On the Fermi velocity, electron mean free path at 300 K and phonon-limited resistivity at 300 K of crystals that contain gold

Listed below are the Fermi velocity, electron mean free path at 300 K and phonon-limited resistivity at 300 K of 7 crystals that contain gold, each of them calculated at the PBEsol level with the unnamed code.

| crystal | structure | mean Fermi velocity (×10⁵ m/s) | electron mean free path at 300 K (nm) | resistivity from phonons at 300 K (μΩ cm) |
|---|---|---|---|---|
| TaAu3 | P4/mmm | 6.73 | 9.3 | 10.73 |
| AuSn2 | R-3m | 9.62 | 6.8 | 15.68 |
| AuPt | R-3m | 6.35 | 26.2 | 3.94 |
| CuAu3 | Pmm2 | 10.58 | 21.9 | 4.12 |
| Ag3Au | Pmm2 | 11.36 | 36.4 | 2.71 |
| AgAu3 | Pmm2 | 11.01 | 28.8 | 3.27 |
| AgAu | Pmmn | 11.31 | 30.9 | 3.06 |

Of all the crystals listed, Ag3Au shows the highest Fermi velocity (11.36 ×10⁵ m/s), while the lowest Fermi velocity belongs to AuPt (6.35 ×10⁵ m/s). On the whole, crystals with a longer electron mean free path at 300 K also tend to have a higher Fermi velocity, although the tendency is not without exceptions. The comparison between AuPt and AuSn2 does not fit this picture. The electron mean free path at 300 K of AuPt is 26.2 nm, longer than the 6.8 nm of AuSn2, but the Fermi velocity of AuPt is lower, at 6.35 ×10⁵ m/s compared with 9.62 ×10⁵ m/s. Taken as a group, the 3 crystals that contain silver show a mean Fermi velocity of 11.23 ×10⁵ m/s, compared with 8.32 ×10⁵ m/s for the others.